The table lists minimum direct gaps for 15 crystals that contain aluminium, calculated with GLLB-SC in GPAW. Structures: relaxed with PBEsol prior to the calculations reported here. Unlike the other quantities, the mean atomic mass requires no calculation beyond the formula. Some of these crystals exist only on paper, and calculations of this kind do not show which of them can be made.

| crystal | structure | minimum direct gap (eV) | mean atomic mass (u) |
|---|---|---|---|
| Al5BN6 | R3 | 6.64 | 19 |
| AlN | WC type | 3.35 | 20 |
| ScAl2N3 | P3m1 | 5.52 | 23 |
| YScAl4N6 | Pm | 3.03 | 27 |
| AlCuO2 | P6_3/mmc | 4.27 | 31 |
| Sc8AlInN10 | P4/m | 2.11 | 32 |
| Al3GaAsP3 | Cm | 2.79 | 40 |
| AlAgO2 | R-3m | 4.27 | 42 |
| Al2Se3 | R3 | 2.81 | 58 |
| AlInAsP | Pmm2 | 2.11 | 62 |
| AlAuO2 | P6_3/mmc | 2.80 | 64 |
| Al2InAs3 | P3m1 | 1.76 | 66 |
| AlTlO2 | Fd-3m | 4.94 | 66 |
| Al4GaInSb6 | P3m1 | 0.67 | 85 |
| AlGa3Sb4 | P3m1 | 0.40 | 90 |

The minimum direct gap is largest for Al5BN6 (6.64 eV) and smallest for AlGa3Sb4 (0.40 eV). The table shows a tendency for the mean atomic mass to be lower in crystals whose minimum direct gap is larger. An exception is AlTlO2: its minimum direct gap is larger than that of Sc8AlInN10 (4.94 eV against 2.11 eV), but its mean atomic mass is higher (66 u against 32 u). The 3 crystals that contain gallium have a mean minimum direct gap of 1.29 eV, the remaining ones a mean of 3.63 eV.